The table below holds 9 crystals that contain molybdenum. Its columns give the formation energy, density and mean nearest-neighbour distance. The values come from calculations with PBE in Quantum ESPRESSO 7.5. Unlike the other columns, the mean atomic mass is not computed. It is taken from the formula.

| crystal | structure | formation energy (eV/atom) | density (g/cm³) | mean nearest-neighbour distance (Å) | mean atomic mass (u) |
|---|---|---|---|---|---|
| TaMo4 | Fmmm | -0.06 | 11.55 | 2.73 | 113 |
| HfTi2MoO8 | P422 | -2.69 | 6.70 | 1.94 | 42 |
| W3Mo | Ama2 | 0.08 | 16.51 | 2.61 | 162 |
| TiMoC2 | P3m1 | -0.21 | 6.56 | 2.18 | 42 |
| Ta3MoSi4Ge4 | I4mm | -0.27 | 9.40 | 2.71 | 87 |
| NiMo | CsCl type | 0.28 | 9.57 | 2.59 | 77 |
| Mn3MoO8 | P2/m | -1.77 | 5.43 | 1.91 | 32 |
| LiNbMoO6 | R3 | -2.25 | 4.40 | 1.86 | 32 |
| CrMoN2 | P3m1 | -0.45 | 7.94 | 2.05 | 44 |

Of all crystals in the table, W3Mo has the highest density, at 16.51 g/cm³. The lowest density belongs to LiNbMoO6, at 4.40 g/cm³. The mean atomic mass and the density tend to go together. A higher mean atomic mass mostly comes with a higher density. An exception appears with Ta3MoSi4Ge4 and NiMo. Of the two, Ta3MoSi4Ge4 has the higher mean atomic mass: 87 u versus 77 u. Its density, however, is lower: 9.40 g/cm³ versus 9.57 g/cm³.